**The volume per atom and formation energy of crystals that contain indium**

Using Quantum ESPRESSO 7.5 and rev-vdW-DF2, we obtained the volume per atom and formation energy of 13 crystals that contain indium, listed in the table that follows. It should be kept in mind that calculations like these do not show whether each of these crystals can be made, and some have so far existed only on paper.

```
crystal	structure	volume per atom (Å³)	formation energy (eV/atom)
In4SnC2	R3m	21.51	0.7171
InB3P2N2	P-6m2	15.17	0.5433
InSb	P4/nmm	27.64	0.1192
InGeSb3Te7	P3m1	31.31	-0.1456
GaInGe2Te5	P3m1	28.20	-0.1502
InGeTe3	P-31m	31.90	-0.1624
InSiTe3	P-31m	31.28	-0.1872
GaInGe2Se5	P3m1	23.20	-0.3605
In2TeSe	Pmn2_1	33.07	-0.3845
GaInGe2S5	P3m1	20.37	-0.4893
InBi3S6	R3m	25.29	-0.5056
GaInSe2	P4/ncc	25.83	-0.5315
Al4In2SbN5	P3m1	14.59	-0.8644
```

In this table, the formation energy shows no clear dependence on the volume per atom. At the top end of the volume per atom values sits In2TeSe with 33.07 Å³. At the bottom end is Al4In2SbN5 with 14.59 Å³. In the series GaInGe2S5 20.37 Å³, GaInGe2Se5 23.20 Å³, GaInGe2Te5 28.20 Å³, where only one element changes down its group, the volume per atom increases step by step. Of the crystals listed, 5 contain tellurium. Their volume per atom averages 31.15 Å³, against 21.70 Å³ for the remaining ones.